**Results for crystals that contain gallium: minimum direct gaps**

The table lists minimum direct gaps for 18 crystals that contain gallium, calculated with RPBE in GPAW. Prior to these calculations, all structures had been relaxed with PBEsol. The mean atomic mass is not a calculated result. It follows from the chemical formula.

```
crystal            mean atomic mass (u)  minimum direct gap (eV)
Al2GaInSb4 (Cm)                    90.7                     0.57
ScGaP2 (P3m1)                      44.2                     1.58
GaIn2As2P (Cm)                     80.0                     0.33
Al2GaB2N5 (Cm)                     21.5                     3.11
Y2AlGaO6 (P-6m2)                   37.1                     3.43
Ga2O3 (Cmcm)                       37.5                     1.56
GaInN2 (Cm)                        53.1                     0.57
Ga2InP3 (I-4m2)                    57.9                     1.39
YGaN2 (I4_1/amd)                   46.7                     1.69
Ga3InN4 (P-4m2)                    47.5                     1.01
GaAlN2 (P3m1)                      31.2                     3.01
AlGa2P2N (Imm2)                    40.4                     0.51
Al2GaSb3 (Cc)                      81.5                     1.05
Sr2TaGaO6 (Fm-3m)                  52.2                     4.06
GaAlN2 (C2)                        31.2                     2.28
GaIn2P3 (P3m1)                     65.4                     0.74
AlGa2InO6 (P-3m1)                  37.7                     2.37
AlGa2N3 (P3m1)                     34.7                     2.53
```

Sr2TaGaO6 has the largest minimum direct gap, at 4.06 eV. GaIn2As2P has the smallest, at 0.33 eV. Where the minimum direct gap is larger, the mean atomic mass is usually lower. Compared with AlGa2P2N, Ga2InP3 has a larger minimum direct gap (1.39 eV against 0.51 eV) but a higher mean atomic mass (57.9 u against 40.4 u), contrary to the tendency. Likewise, Sr2TaGaO6 has a larger minimum direct gap than Ga2O3 (4.06 eV against 1.56 eV) and yet a mean atomic mass that is higher (52.2 u against 37.5 u). Mean minimum direct gap: 2.85 eV for the 4 crystals that contain oxygen, 1.45 eV for the remaining ones.

The results do not address whether each crystal can be made. Not all of them have been made, and some exist only on paper.